Calculated transverse speed of sound, longitudinal speed of sound and elastic constant C13 for crystals of space group R3m

The table below lists the transverse speed of sound, longitudinal speed of sound and elastic constant C13 of 17 crystals of space group R3m, which I calculated with MACE-MPA-0 in MACE. The calculations did not establish that every crystal here can be made. Several are known only on paper.

```
crystal       transverse speed of sound (km/s)  longitudinal speed of sound (km/s)  C13 (GPa)
YSc2Al2N5                                  5.2                                8.91       85.4
Sc3AlInN5                                  4.8                                8.35       91.7
TiMoCN                                     3.8                                7.40      160.7
Sc3PO7                                     3.3                                7.12       94.4
TiNbSiC                                    3.5                                6.79      109.2
Al8As4P3N                                  3.3                                6.47       57.8
HfTi2Ta2N5                                 2.9                                6.00      238.3
Ti2Co7Mo4                                  3.0                                5.86      136.8
LaScCO                                     3.3                                5.83       74.2
CoNi2Cu2                                   2.9                                5.51       88.0
NiCu2Ru                                    2.7                                5.33      107.0
Fe2NiPt                                    2.0                                4.50      108.7
MgAlGa3CdSe8                               2.0                                4.14       36.1
AlGa2InSb4                                 2.1                                3.90       26.2
Cd4Te2SeS                                  1.6                                3.26       24.9
Cu2BiCl                                    1.3                                3.01       31.3
Hg7Se5S2                                   1.3                                2.82       26.9
```

Crystals with a higher transverse speed of sound mostly had a higher longitudinal speed of sound as well. One exception was LaScCO: its transverse speed of sound was higher than that of HfTi2Ta2N5 (3.3 km/s against 2.9 km/s), yet its longitudinal speed of sound was lower (5.83 km/s against 6.00 km/s). The 4 crystals that contain scandium had a mean transverse speed of sound of 4.2 km/s, against 2.5 km/s for the rest.